**Lattice parameter a and basal-plane lattice thermal conductivity at 300 K across a set of crystals of space group P6_3mc**

Here we look at 6 crystals of space group P6_3mc. For each one, the lattice parameter a and basal-plane lattice thermal conductivity at 300 K were computed with rev-vdW-DF2, using VASP, and the results are collected in the table.

```
crystal  a (Å)  basal-plane lattice thermal conductivity at 300 K (W/(m K))
LaTeCl    4.77                                                          3.0
SbTeCl    4.16                                                          3.0
BiTeCl    4.27                                                          3.1
BiSCl     4.03                                                          3.4
BiSeCl    4.11                                                          3.6
MoSeS     3.23                                                         57.9
```

In BiSCl 3.4 W/(m K), BiSeCl 3.6 W/(m K), BiTeCl 3.1 W/(m K), a single element moves down its group at each step, yet the basal-plane lattice thermal conductivity at 300 K goes up at some steps and down at others. In this table, lattice parameter a and basal-plane lattice thermal conductivity at 300 K tend to pull against each other, with a larger lattice parameter a in most cases pairing with a lower basal-plane lattice thermal conductivity at 300 K. BiTeCl and SbTeCl run against this tendency. BiTeCl has the larger lattice parameter a of the two (4.27 Å and 4.16 Å), while its basal-plane lattice thermal conductivity at 300 K is higher (3.1 W/(m K) and 3.0 W/(m K)).